Computed values of the change in volume per atom, substitution energy and distance to the site's neighbours are given for 16 fluorine-doped crystals. We used SevenNet-l3i5 within SevenNet 0.13.0.

\begin{tabular}{lrrrrr}
\hline
crystal & crystal structure & defect & change in volume (\%) & substitution energy (eV) & mean distance to neighbours (Å) \\
\hline
Mg3AlGaO6 & R3m & F-doped, cell of 44 atoms & 1.435 & 1.482 & 1.962 \\
Ti2O & CdI2 type & F-doped, cell of 27 atoms & 0.184 & 1.017 & 2.185 \\
GdTaO4 & C2/c & F-doped, cell of 24 atoms & 1.410 & 1.016 & 2.108 \\
ThO2 & I4/mmm & F-doped, −2\% biaxial strain in the (001) plane, cell of 24 atoms & 0.808 & 0.633 & 2.464 \\
MgZnO2 & R-3m & F-doped, cell of 28 atoms & 2.297 & 0.500 & 2.284 \\
HfGeO4 & I4\_1/a & F-doped, cell of 24 atoms & 1.680 & 0.217 & 2.094 \\
MgZn2O3 & P3m1 & F-doped, cell of 24 atoms & 2.101 & -0.097 & 2.192 \\
YAuO2 & P6\_3/mmc & F-doped, −1.5\% biaxial strain in the (0001) plane, cell of 32 atoms & 0.159 & -0.192 & 2.336 \\
MgZn3O4 & P3m1 & F-doped, cell of 32 atoms & 1.556 & -0.196 & 2.208 \\
La3YO6 & P3m1 & F-doped, cell of 30 atoms & 0.335 & -0.205 & 2.520 \\
NbRuO4 & Cmmm & F-doped, cell of 24 atoms & 1.021 & -0.273 & 2.206 \\
LuGaIn2O6 & R3 & F-doped, cell of 40 atoms & 1.108 & -0.388 & 2.335 \\
La2O3 & P-3m1 & F-doped, +1\% biaxial strain in the (0001) plane, cell of 30 atoms & -0.341 & -0.428 & 2.839 \\
Ba2LaNbO6 & C2/m & F-doped, cell of 30 atoms & 0.701 & -0.756 & 2.359 \\
CaIrO3 & Cmcm & F-doped, cell of 30 atoms & 0.735 & -0.875 & 2.228 \\
LiO & P6\_3/mmc & F-doped, cell of 32 atoms & 3.806 & -2.147 & 1.956 \\
\hline
\end{tabular}

Crystals with a larger change in volume per atom tend to have a smaller distance to the site's neighbours. The trend is not strict. Compare F-doped LuGaIn2O6 with F-doped Ti2O. The change in volume per atom is larger for F-doped LuGaIn2O6 (1.108 % against 0.184 %). The distance to the site's neighbours is larger for F-doped LuGaIn2O6 (2.335 Å against 2.185 Å). The distance to the site's neighbours reaches its maximum of 2.839 Å for F-doped La2O3. Its minimum, 1.956 Å, belongs to F-doped LiO. The mean distance to the site's neighbours is 2.573 Å over the 3 crystals that contain lanthanum. It is 2.197 Å over the remaining crystals.